### Crystals with the Heusler structure compared by bulk modulus, Fermi velocity, shear modulus and maximum zone-centre phonon frequency without LO shift

Below are bulk modulus, Fermi velocity, shear modulus and maximum zone-centre phonon frequency without LO shift of 6 crystals with the Heusler structure. None of the values is measured. They were computed in VASP 6.6.1 with optB88-vdW.

| crystal | bulk modulus (GPa) | mean Fermi velocity (×10⁵ m/s) | shear modulus (GPa) | max. phonon at Γ, no LO shift (cm⁻¹) |
|---|---|---|---|---|
| Li2TiAl | 59 | 3.194 | 45 | 457 |
| Al2CoNi | 164 | 4.033 | 59 | 337 |
| Al2CoPt | 176 | 5.564 | 70 | 314 |
| AlRu2Mo | 244 | 2.370 | 75 | 299 |
| TaNbW2 | 245 | 6.929 | 80 | 227 |
| TaW2Mo | 267 | 7.628 | 110 | 213 |

The two orders are mirror images. The first crystal by maximum zone-centre phonon frequency without LO shift is the last by shear modulus, and so on through the table. No crystal here exceeds Li2TiAl in maximum zone-centre phonon frequency without LO shift, at 457 cm⁻¹. None falls below TaW2Mo, at 213 cm⁻¹.